Below are calculated values of elastic constant C12 and minimum direct gap for 13 crystals that contain nitrogen. The calculations used PBEsol in VASP 6.6.1.

```
crystal	C12 (GPa)	minimum direct gap (eV)
AlSiCN (P3m1)	121	4.104
Mg3H3N (Pm-3m)	39	3.505
Mg4TiN4 (P-43m)	76	2.686
Sc2AlN3 (I-4m2)	73	2.338
Ge3N4 (I-43d)	153	1.916
Sc2AlInN4 (P3m1)	129	1.720
BaSrNF (R3m)	37	1.511
Ga2InN3 (I4/mmm)	68	1.478
AlInB2N4 (R3m)	233	0.803
AlGaIn2N4 (P-42m)	132	0.765
Y2ScInN4 (I-4m2)	93	0.729
Sc3Al3InN7 (I4mm)	62	0.286
Sr3BiN (Pm-3m)	20	0.172
```

The elastic constant C12 ranges from 20 GPa for Sr3BiN to 233 GPa for AlInB2N4. In this set, the minimum direct gap does not follow the elastic constant C12 in any clear way.